Here we collect the density and volume per atom of 16 crystals of space group P-6m2. The values come from calculations with MEAM, run in LAMMPS 22 Jul 2025. The mean atomic mass is set by the formula of each crystal. The calculations do not affect it.

| crystal | mean atomic mass (u) | density (g/cm³) | volume per atom (Å³) |
|---|---|---|---|
| NiPd | 82.56 | 10.46 | 13.107 |
| Co5Pd3 | 76.74 | 10.11 | 12.607 |
| Co5Pd | 66.85 | 9.40 | 11.803 |
| NiCu | 61.12 | 8.94 | 11.357 |
| CoCu | 61.24 | 8.86 | 11.480 |
| Co3Cu | 60.09 | 8.82 | 11.307 |
| FeCo3 | 58.16 | 8.60 | 11.235 |
| CrNi3 | 57.02 | 8.45 | 11.207 |
| Fe2CoNi | 57.33 | 8.32 | 11.436 |
| Co3Cu5 | 61.82 | 7.94 | 12.931 |
| Ti7V | 48.25 | 4.69 | 17.080 |
| Al3Co | 34.97 | 3.91 | 14.836 |
| YMg | 56.61 | 3.30 | 28.481 |
| LiMg2 | 18.52 | 1.42 | 21.712 |
| LiMg | 15.62 | 1.17 | 22.178 |
| Li5Mg | 9.83 | 0.76 | 21.413 |

- Of all crystals here, NiPd has the highest density, with 10.46 g/cm³. At the other end is Li5Mg, with 0.76 g/cm³.
- There is a trend between the density and the mean atomic mass. Crystals with a higher density mostly show a higher mean atomic mass.
- Co3Cu and Co3Cu5 break the pattern. The density is 8.82 g/cm³ for Co3Cu and 7.94 g/cm³ for Co3Cu5. The mean atomic mass is 60.09 u for Co3Cu and 61.82 u for Co3Cu5, so that of Co3Cu is lower.
- More room per atom explains why Co3Cu5 is less dense than Co3Cu. The volume per atom is 12.931 Å³ for Co3Cu5 and 11.307 Å³ for Co3Cu. This outweighs the heavier atoms of Co3Cu5.
- The mean density is 1.12 g/cm³ for the 3 crystals that contain lithium. It is 7.83 g/cm³ for the remaining ones.